Band gap on the k-point mesh and net spin moment per atom of crystals of space group C2 that contain oxygen

The band gap on the k-point mesh and net spin moment per atom listed here for 8 crystals of space group C2 that contain oxygen are calculated values. We obtained them with r2SCAN in VASP 6.6.1. The crystal structures were relaxed beforehand with a different method, PBE+U. Zero stands for any gap under 0.1 eV.

```json
[
  {"crystal": "Sr6Y2V4O15", "gap on the k-point mesh (eV)": 0.9, "net moment per atom (μB)": 0.0},
  {"crystal": "RbNiGe3O8", "gap on the k-point mesh (eV)": 1.6, "net moment per atom (μB)": 0.0},
  {"crystal": "Li4CoRuO6", "gap on the k-point mesh (eV)": 1.2, "net moment per atom (μB)": 0.0},
  {"crystal": "V2Ni2O3F9", "gap on the k-point mesh (eV)": 0.4, "net moment per atom (μB)": 0.3},
  {"crystal": "Sr2Ca2Fe9O17", "gap on the k-point mesh (eV)": 0.0, "net moment per atom (μB)": 0.5},
  {"crystal": "Fe2Pb3O8", "gap on the k-point mesh (eV)": 0.0, "net moment per atom (μB)": 0.6},
  {"crystal": "Li5Mn5Co2O12", "gap on the k-point mesh (eV)": 0.6, "net moment per atom (μB)": 1.1},
  {"crystal": "Sr4Mn9O17", "gap on the k-point mesh (eV)": 0.0, "net moment per atom (μB)": 1.2}
]
```

As a rule, the net spin moment per atom is smaller where the band gap on the k-point mesh is larger. This is a tendency, not a strict law. Compare Li5Mn5Co2O12 with Sr2Ca2Fe9O17. Although Li5Mn5Co2O12 has the larger band gap on the k-point mesh (0.6 eV, against 0.0 eV), its net spin moment per atom of 1.1 μB is larger than the 0.5 μB of Sr2Ca2Fe9O17.

Keep in mind that these calculations say nothing about whether each crystal can be made. Some have never been made and exist only on paper.